The following table gives formation energy and density of states near the Fermi level for 14 crystals of space group Cmmm. Each value is a calculated one. The method is PBE, and the program is VASP.

```
crystal    formation energy (eV/atom)  DOS within 0.2 eV of the Fermi level (states/eV per atom)
Hf2TiTaN4                       −1.52                                                      0.415
HfMo                             0.08                                                      1.066
In4As3N                          0.21                                                      0.445
LaCdNiSi                        −0.50                                                      0.716
NbW2                            −0.05                                                      0.452
MnNiH4                           0.08                                                      0.216
HfTa2NbN4                       −1.13                                                      0.385
YGa2Pd                          −0.74                                                      0.521
TaTeO                           −1.14                                                      0.625
CuPt                            −0.10                                                      0.437
RuGeSe4                          0.01                                                      0.836
Ta2AlGa                         −0.17                                                      0.407
GeSnTe2O2                       −0.60                                                      0.298
CaZn2Cu3                        −0.20                                                      0.445
```

There is no clear trend between the density of states near the Fermi level and the formation energy among these crystals. The mean formation energy is −0.99 eV/atom for the 4 crystals that contain tantalum. It is −0.18 eV/atom for the remaining ones. Hf2TiTaN4 and Ta2AlGa match closely in density of states near the Fermi level (0.415 states/eV per atom, 0.407 states/eV per atom). Yet the formation energy of Hf2TiTaN4 is −1.52 eV/atom, while that of Ta2AlGa is −0.17 eV/atom. The calculations say nothing about whether these crystals can be made. Some of them exist only on paper.